### Calculated volume per atom, lattice thermal conductivity at 300 K and density for crystals that contain chlorine

We calculated volume per atom, lattice thermal conductivity at 300 K and density for 8 crystals that contain chlorine. The runs used PET-MAD-S 1.6+D3(BJ) in UPET. Results are in the table. Mean atomic mass comes from the chemical formula, not from the calculations.

<table>
<tr><th>crystal</th><th>structure</th><th>volume per atom (Å³)</th><th>lattice thermal conductivity at 300 K (W/(m K))</th><th>density (g/cm³)</th><th>mean atomic mass (u)</th></tr>
<tr><td>Ca3PCl3</td><td>Pm-3m</td><td>25.8</td><td>4.5</td><td>2.371</td><td>36.8</td></tr>
<tr><td>K2PdCl4</td><td>P4/mmm</td><td>28.0</td><td>1.0</td><td>2.761</td><td>46.6</td></tr>
<tr><td>SrCl2</td><td>fluorite</td><td>28.0</td><td>3.0</td><td>3.135</td><td>52.8</td></tr>
<tr><td>Rb2PdCl4</td><td>P4/mmm</td><td>31.3</td><td>0.9</td><td>3.180</td><td>59.9</td></tr>
<tr><td>Cs2PdCl4</td><td>P4/mmm</td><td>36.1</td><td>0.8</td><td>3.378</td><td>73.4</td></tr>
<tr><td>CdCl2</td><td>R-3m</td><td>24.7</td><td>2.6</td><td>4.112</td><td>61.1</td></tr>
<tr><td>BiSeCl</td><td>P6_3mc</td><td>29.5</td><td>2.8</td><td>6.065</td><td>107.8</td></tr>
<tr><td>BiTeCl</td><td>P6_3mc</td><td>32.8</td><td>2.4</td><td>6.276</td><td>124.0</td></tr>
</table>

The lattice thermal conductivity at 300 K of Ca3PCl3 is the highest in the set (4.5 W/(m K)). The lattice thermal conductivity at 300 K of Cs2PdCl4 is the lowest (0.8 W/(m K)). Sorting by volume per atom roughly reverses the order by lattice thermal conductivity at 300 K. A larger volume per atom mostly means a lower lattice thermal conductivity at 300 K. Compare SrCl2 and CdCl2. Volume per atom: 28.0 Å³ and 24.7 Å³. Lattice thermal conductivity at 300 K: 3.0 W/(m K) and 2.6 W/(m K). So SrCl2 has the larger volume per atom but the higher lattice thermal conductivity at 300 K. The series K2PdCl4 1.0 W/(m K), Rb2PdCl4 0.9 W/(m K), Cs2PdCl4 0.8 W/(m K) replaces one element by the next one down its group. Each step lowers the lattice thermal conductivity at 300 K. Mean lattice thermal conductivity at 300 K: 0.9 W/(m K) for the 3 crystals that contain palladium, 3.1 W/(m K) for the rest.